Listed below are 8 crystals that contain yttrium together with their density and minimum direct gap, as obtained from calculations with PBEsol in VASP 6.6.1.

| crystal | structure | density (g/cm³) | minimum direct gap (eV) |
|---|---|---|---|
| YScN2 | R3m | 4.198 | 2.17 |
| Y6ZnSiN8 | Pm | 4.952 | 1.25 |
| YSc5InN7 | Cm | 5.272 | 0.99 |
| YSc4InN6 | P2/m | 5.419 | 0.42 |
| YScIn2O6 | P-3m1 | 5.675 | 2.23 |
| YGa3N4 | Amm2 | 5.678 | 1.43 |
| LuYSc2O6 | P3m1 | 6.317 | 4.12 |
| Y3In2N5 | R-3m | 6.917 | 0.99 |

Within this set, the minimum direct gap shows no evident dependence on the density. The density ranges from 4.198 g/cm³ for YScN2 to 6.917 g/cm³ for Y3In2N5.